For 12 crystals of three elements, the elastic constant C33, elastic constant C11 and density were calculated with LDA using SIESTA, and the results are collected in the table below. The mean atomic mass listed here requires no calculation beyond averaging the atomic masses in the formula.

| crystal | C33 (GPa) | C11 (GPa) | mean atomic mass (u) | density (g/cm³) |
|---|---|---|---|---|
| Bi2Te2Se (R-3m) | 52.26 | 85.47 | 150 | 7.93 |
| TaNbGe2 (P4/mmm) | 401.90 | 253.68 | 105 | 10.03 |
| MgHgSe2 (P-4m2) | 55.86 | 81.59 | 96 | 5.91 |
| GeTeSe (P3m1) | 58.90 | 75.95 | 93 | 6.39 |
| Ga2TeS (R-3m) | 89.16 | 102.49 | 75 | 5.97 |
| ZrHfN2 (P4/mmm) | 653.15 | 521.30 | 74 | 10.84 |
| HfMoS4 (P-6m2) | 63.44 | 186.33 | 67 | 6.06 |
| MgZnSe2 (P-6m2) | 100.20 | 89.28 | 62 | 4.51 |
| HfTiS4 (P-3m1) | 54.35 | 151.04 | 59 | 5.16 |
| Al2NiRh (P4/mmm) | 272.30 | 297.10 | 54 | 7.36 |
| ZrTiS4 (P-3m1) | 61.75 | 148.47 | 45 | 3.85 |
| TiVN2 (P-3m1) | 666.84 | 536.28 | 32 | 5.92 |

As a rule, though not without exceptions, the crystals with a higher elastic constant C33 are also those with a higher elastic constant C11. One departure from the trend involves MgZnSe2 and HfTiS4. The elastic constant C33 is 100.20 GPa for MgZnSe2 and 54.35 GPa for HfTiS4, whereas the elastic constant C11 is 89.28 GPa and 151.04 GPa respectively, so the elastic constant C11 of MgZnSe2 is lower despite its higher elastic constant C33. If the table is divided according to whether the crystals contain selenium, the 4 that do have a mean elastic constant C33 of 66.81 GPa and the rest 282.86 GPa. At 666.84 GPa, the elastic constant C33 of TiVN2 exceeds that of every other entry, and at 52.26 GPa, the elastic constant C33 of Bi2Te2Se is below all the rest.

It is usual for LDA to underestimate volumes slightly, so the densities given here are likely to be a little high.